# Calculated density, shear modulus and longitudinal speed of sound for crystals of 5 elements

Listed here are the density, shear modulus and longitudinal speed of sound of 11 crystals of 5 elements. All values were obtained from PET-OMat-S calculations run in UPET 0.3.1.

```
crystal         structure  density (g/cm³)  shear modulus (GPa)  longitudinal speed of sound (km/s)
Sr2MgCd3Bi2Sb2         Cm            6.159                 15.0                                2.95
In2CuAgSe2S2          P-4            5.137                 18.2                                3.88
Cu2HgGeTe2S2         Fmm2            6.008                 19.9                                3.61
Sn2Pb2TeSe2S         Pmmm            6.800                 21.7                                3.33
Si3Ge2Sn2PbC4          P1            5.804                 37.4                                4.88
Sr4Al3GaSi4H4        P3m1            3.363                 42.0                                5.64
Ti2TaNiPd2Ge3        Amm2            9.231                 57.8                                5.06
MnFe4Ni8PdPt2        Fmm2           10.575                 79.8                                4.90
MnFeCo2Ni2Pt2        Pmmm           12.232                 92.7                                4.77
Sc6Al3GaIn2N12        P-1            5.191                114.0                                8.24
Hf2Nb2PC2N         I4/mmm            9.631                128.9                                6.45
```

Where a crystal has a higher longitudinal speed of sound than another, its shear modulus is in most cases higher as well. A counterexample is given by Sr4Al3GaSi4H4 and MnFeCo2Ni2Pt2. Although Sr4Al3GaSi4H4 has the higher longitudinal speed of sound (5.64 km/s against 4.77 km/s), a lower shear modulus is obtained for it (42.0 GPa against 92.7 GPa). When only the 3 crystals that contain sulfur are considered, the mean longitudinal speed of sound is 3.61 km/s. The rest average 5.36 km/s.